For 9 crystals of space group Pnnm, we calculated density, volume per atom, lattice parameter c and density of states near the Fermi level with PBEsol in Quantum ESPRESSO 7.5. The results are in the table.

```json
[
  {"crystal": "CrB4", "density (g/cm³)": 4.383, "volume per atom (Å³)": 7.2, "c (Å)": 2.828, "DOS within 0.2 eV of the Fermi level (states/eV per atom)": 0.084},
  {"crystal": "CuS2", "density (g/cm³)": 4.489, "volume per atom (Å³)": 15.7, "c (Å)": 3.544, "DOS within 0.2 eV of the Fermi level (states/eV per atom)": 0.410},
  {"crystal": "CrSb2", "density (g/cm³)": 7.643, "volume per atom (Å³)": 21.4, "c (Å)": 3.142, "DOS within 0.2 eV of the Fermi level (states/eV per atom)": 0.564},
  {"crystal": "RhTe2", "density (g/cm³)": 8.362, "volume per atom (Å³)": 23.7, "c (Å)": 4.089, "DOS within 0.2 eV of the Fermi level (states/eV per atom)": 0.744},
  {"crystal": "CoSb2", "density (g/cm³)": 8.534, "volume per atom (Å³)": 19.6, "c (Å)": 3.346, "DOS within 0.2 eV of the Fermi level (states/eV per atom)": 0.311},
  {"crystal": "ScTaO2", "density (g/cm³)": 10.057, "volume per atom (Å³)": 10.6, "c (Å)": 2.831, "DOS within 0.2 eV of the Fermi level (states/eV per atom)": 0.301},
  {"crystal": "CuAuSn2", "density (g/cm³)": 10.104, "volume per atom (Å³)": 20.5, "c (Å)": 4.300, "DOS within 0.2 eV of the Fermi level (states/eV per atom)": 0.325},
  {"crystal": "CdAg3", "density (g/cm³)": 10.458, "volume per atom (Å³)": 17.3, "c (Å)": 2.941, "DOS within 0.2 eV of the Fermi level (states/eV per atom)": 0.269},
  {"crystal": "CuPtSn2", "density (g/cm³)": 10.782, "volume per atom (Å³)": 19.1, "c (Å)": 4.170, "DOS within 0.2 eV of the Fermi level (states/eV per atom)": 0.373}
]
```

In density of states near the Fermi level, CrB4 sits at the bottom with 0.084 states/eV per atom. RhTe2 sits at the top with 0.744 states/eV per atom. In most cases, the crystal with the higher density of states near the Fermi level also has the larger volume per atom. Not all crystals follow this. CuS2 has a higher density of states near the Fermi level than CoSb2, 0.410 states/eV per atom against 0.311 states/eV per atom. Its volume per atom, 15.7 Å³, is still smaller than the 19.6 Å³ of CoSb2.